Point defects in crystals that contain magnesium and their calculated gap between filled and empty levels and maximum shift of a host atom

The following table gives the calculated gap between filled and empty levels and maximum shift of a host atom for each of 15 point defects in crystals that contain magnesium. All values were obtained with PBEsol in the unnamed code.

| crystal | crystal structure | defect | gap between filled and empty levels (eV) | max. shift of a host atom (Å) |
|---|---|---|---|---|
| MgS | P6_3mc | Mg vacancy (site 3 of 4), cell of 63 atoms | 0.33 | 0.33 |
| MgCd2Hg3S6 | Cm | O interstitial, cell of 37 atoms | 0.22 | 0.51 |
| MgGaInTe4 | I-4 | Ga-on-In antisite, cell of 35 atoms | 1.25 | 0.16 |
| MgSn2Pb2Se5 | Imm2 | Se vacancy (next to 4 Pb and 2 Sn), cell of 29 atoms | 0.38 | 0.21 |
| MgZn5Cd2O8 | P3m1 | Zn-on-Cd antisite (site 2 of 2), cell of 48 atoms | 0.04 | 0.30 |
| MgNiO3 | R-3 | Mg-on-Ni antisite, cell of 40 atoms | 0.00 | 0.17 |
| MgZnCdO3 | P3m1 | Mg-on-Zn antisite (site 2 of 2), cell of 36 atoms | 0.43 | 0.03 |
| Mg3Zn2S5 | I4/mmm | Mg vacancy (site 2 of 2), cell of 49 atoms | 0.00 | 0.28 |
| MgCd5S6 | P3m1 | Cd vacancy (site 5 of 5), cell of 47 atoms | 0.00 | 0.22 |
| MgZnSiO4 | Imma | O vacancy (next to 1 Mg, 1 Si and 2 Zn), cell of 27 atoms | 1.29 | 0.27 |
| Mg2ZnCdO4 | P3m1 | Mg vacancy (site 2 of 2), cell of 31 atoms | 0.00 | 0.26 |
| Mg7ZnO8 | Cmmm | Zn-on-Mg antisite (site 4 of 4), cell of 64 atoms | 3.51 | 0.03 |
| MgSnO2 | P2_1/m | Sn interstitial, cell of 33 atoms | 0.22 | 1.75 |
| Mg3Sb2 | P-3m1 | Li interstitial, cell of 46 atoms | 0.00 | 0.13 |
| MgZnCd2Te3Se | P1 | H interstitial, cell of 33 atoms | 0.00 | 0.31 |

No consistent connection between the gap between filled and empty levels and the maximum shift of a host atom can be discerned in these data.